The outward shift of the neighbours and maximum shift of a host atom below are computed values. We got them with r2SCAN+D3(BJ) in the unnamed plane-wave code, for 10 titanium vacancies.

```
crystal     crystal structure                                      defect  mean outward shift of neighbours (Å)  max. shift of a host atom (Å)
TiSe2                  P6_3mc                Ti vacancy, cell of 23 atoms                                  0.02                           0.82
ZrTi2N3                I4/mmm                Ti vacancy, cell of 29 atoms                                  0.10                           0.17
TiSnS4                  P-3m1                Ti vacancy, cell of 23 atoms                                  0.07                           0.80
Ti3Ga                P6_3/mmc                Ti vacancy, cell of 23 atoms                                 −0.04                           0.18
TiNbAl2Ru4               R-3m                Ti vacancy, cell of 31 atoms                                 −0.03                           0.04
TiS3                   P2_1/m                Ti vacancy, cell of 31 atoms                                  0.06                           0.21
Ti3CN2                  P-3m1  Ti vacancy (next to 6 N), cell of 23 atoms                                  0.08                           0.08
Ti8C5                    R-3m  Ti vacancy (3-fold site), cell of 25 atoms                                  0.08                           0.08
ZrTiH2                   Pmmm                Ti vacancy, cell of 31 atoms                                 −0.10                           0.11
Hf4TiSe10               P-3m1                Ti vacancy, cell of 59 atoms                                  0.07                           0.75
```

What about the outward shift of the neighbours and the maximum shift of a host atom? In this table I don't see a clear link between them. Which crystal has the largest maximum shift of a host atom? That's the Ti vacancy in TiSe2, at 0.82 Å. The smallest belongs to the Ti vacancy in TiNbAl2Ru4, at 0.04 Å.